Table of mean nearest-neighbour distance and Debye temperature for crystals of four elements

The following table collects the calculated mean nearest-neighbour distance and Debye temperature of 11 crystals of four elements. The calculations were carried out in UPET at the PET-OMAD-S level.

```
crystal,mean nearest-neighbour distance (Å),elastic Debye temperature (K)
AlAgSiSe4 (I-4),2.36,235.99
AlGa2AsP2 (I-4m2),2.38,390.21
Cu2BiSbS4 (Pmn2_1),2.33,251.51
Hf3TiNb2N6 (C2/m),2.17,549.03
InCuAu2Sn (P3m1),2.70,137.72
AlBSbN (R3m),1.84,510.02
LaRu3SiGe (P6_3/mmc),2.59,375.43
MgZr2IN3 (P4/mmm),2.29,425.17
AlGaAsP (I2_12_12_1),2.39,380.06
Ga4SbP2N (P-4m2),2.27,341.69
CsKMgSe2 (P-4m2),2.97,173.98
```

A higher Debye temperature goes, as a rule, with a smaller mean nearest-neighbour distance. Of AlGa2AsP2 and Ga4SbP2N, it is AlGa2AsP2 that has the higher Debye temperature (390.21 K, against 341.69 K for Ga4SbP2N). Its mean nearest-neighbour distance, however, is larger: 2.38 Å against 2.27 Å.